## Comparing point defects in crystals that contain gallium by outward shift of the neighbours and maximum shift of a host atom

Using r2SCAN in VASP 6.6.1, we calculated the outward shift of the neighbours and maximum shift of a host atom of 12 point defects in crystals that contain gallium, and the results are collected in the table below.

```
crystal     crystal structure                                                      defect  mean outward shift of neighbours (Å)  max. shift of a host atom (Å)
Ga2Se3                     Cc                  Se vacancy (site 1 of 3), cell of 29 atoms                                  -0.2                          0.738
GaIn4As5                  R3m                  As vacancy (site 4 of 5), cell of 29 atoms                                  -0.3                          0.547
AlGa2SbAs2               Imm2                                Al vacancy, cell of 29 atoms                                  -0.3                          0.508
AlGa2In3P6               P3m1                   P vacancy (site 5 of 6), cell of 35 atoms                                  -0.3                          0.317
GaB5As6                  Pmm2            B-on-As antisite (site 3 of 4), cell of 24 atoms                                  -0.2                          0.256
Al5GaP6                  P31m                   P vacancy (site 1 of 3), cell of 35 atoms                                  -0.2                          0.249
AlGaAg2Te4                I-4                                Al vacancy, cell of 31 atoms                                  -0.2                          0.205
Al2GaAs2P                P3m1  As-on-Al antisite (next to 3 As and 1 P), cell of 24 atoms                                   0.1                          0.188
YSc4GaN6                 P2/m                   N vacancy (site 4 of 4), cell of 23 atoms                                   0.1                          0.185
Al2Ga3InN6                 Pm                   N vacancy (site 4 of 6), cell of 23 atoms                                   0.0                          0.093
Al5GaN6                  P3m1                   N vacancy (site 6 of 6), cell of 47 atoms                                   0.0                          0.086
Ga5Pd                  I4/mcm                         Ga-on-Pd antisite, cell of 24 atoms                                   0.1                          0.070
```

For maximum shift of a host atom, the Se vacancy in Ga2Se3 sits at the upper end of the table with 0.738 Å and the Ga-on-Pd antisite in Ga5Pd at the lower end with 0.070 Å. As a loose trend, the outward shift of the neighbours is smaller in those crystals whose maximum shift of a host atom is larger. One pair that breaks the pattern is the Se vacancy in Ga2Se3 and the P vacancy in AlGa2In3P6. Although the Se vacancy in Ga2Se3 has a larger maximum shift of a host atom (0.738 Å, compared with 0.317 Å for the P vacancy in AlGa2In3P6), its outward shift of the neighbours is larger (-0.2 Å, compared with -0.3 Å). A mean maximum shift of a host atom of 0.121 Å for the 3 crystals that contain nitrogen compares with 0.342 Å for all the others.